## Crystals that contain nitrogen: density and volume per atom

The table below lists the density and volume per atom of 14 crystals that contain nitrogen, calculated with r2SCAN in VASP. The mean atomic mass in the table is not a result of the calculations. It follows directly from the formula.

```
crystal,structure,density (g/cm³),volume per atom (Å³),mean atomic mass (u)
Li2SiN2,I4/mmm,1.69,13.72,14.00
YAl3N4,Cmmm,4.72,9.94,28.23
YScN2,P4/nmm,5.10,13.17,40.47
Zn3MoN4,Pm,5.81,12.44,43.51
Y3Al2In3N8,Cm,6.44,12.52,48.57
AlGa2SbN2,P3m1,5.34,16.39,52.70
ZrNbN2,Pmma,7.77,11.34,53.04
ZrMoN2,P-6,7.60,11.75,53.80
HfTiNbN3,Imm2,9.37,10.67,60.21
ZrHfRuN3,P3m1,10.37,11.02,68.80
Hf2Nb2CN3,P4mm,10.93,11.34,74.60
Hf2Ti2CN,Pm,9.30,14.25,79.79
HfTaN2,P3m1,11.62,13.84,96.86
Au4NCl,I-4m2,12.47,18.58,139.56
```

Looking down the columns, the crystals with the higher mean atomic mass usually also have the higher density. This does not hold for Hf2Ti2CN and ZrHfRuN3. Although Hf2Ti2CN has a higher mean atomic mass, 79.79 u against 68.80 u, its density of 9.30 g/cm³ is lower than the 10.37 g/cm³ of ZrHfRuN3. The volume per atom explains why Hf2Ti2CN comes out less dense than ZrHfRuN3 despite its heavier atoms. Each atom in Hf2Ti2CN has 14.25 Å³, while in ZrHfRuN3 it has 11.02 Å³. Of all the crystals here, Au4NCl has the highest density (12.47 g/cm³), while Li2SiN2 has the lowest (1.69 g/cm³).